The table below gives the calculated shear modulus and basal-plane thermal expansion coefficient at 300 K of 13 crystals that contain arsenic, obtained with PBEsol in Quantum ESPRESSO 7.5.

| crystal | structure | shear modulus (GPa) | basal-plane thermal expansion coefficient at 300 K (×10⁻⁶/K) |
|---|---|---|---|
| TaSiAs | P4/nmm | 111 | 7 |
| AlBAsN | R3m | 104 | 4 |
| GaBAs2 | P-4m2 | 67 | 5 |
| GaBAs2 | R3m | 65 | 7 |
| AlBAs2 | R3m | 60 | 6 |
| Y2AsPO8 | I-4m2 | 58 | 4 |
| SrZn2As2 | P-3m1 | 34 | 12 |
| CaCd2As2 | P-3m1 | 32 | 13 |
| SrCd2As2 | P-3m1 | 30 | 12 |
| BaCd2As2 | P-3m1 | 28 | 12 |
| KZnAs | P6_3/mmc | 25 | 8 |
| BaLiAs | P-6m2 | 24 | 17 |
| Na3As | P6_3/mmc | 14 | 37 |

Splitting the table, the 4 crystals that contain boron give a mean basal-plane thermal expansion coefficient at 300 K of 6 ×10⁻⁶/K, the remainder 14 ×10⁻⁶/K. The shear modulus generally runs against the basal-plane thermal expansion coefficient at 300 K: where one is larger, the other is usually lower.

One exception is TaSiAs, whose basal-plane thermal expansion coefficient at 300 K of 7 ×10⁻⁶/K is larger than the 4 ×10⁻⁶/K of Y2AsPO8, whilst its shear modulus, 111 GPa, is higher than 58 GPa. CaCd2As2 and KZnAs are a further exception: CaCd2As2 has the larger basal-plane thermal expansion coefficient at 300 K (13 ×10⁻⁶/K against 8 ×10⁻⁶/K), yet its shear modulus is higher (32 GPa against 25 GPa).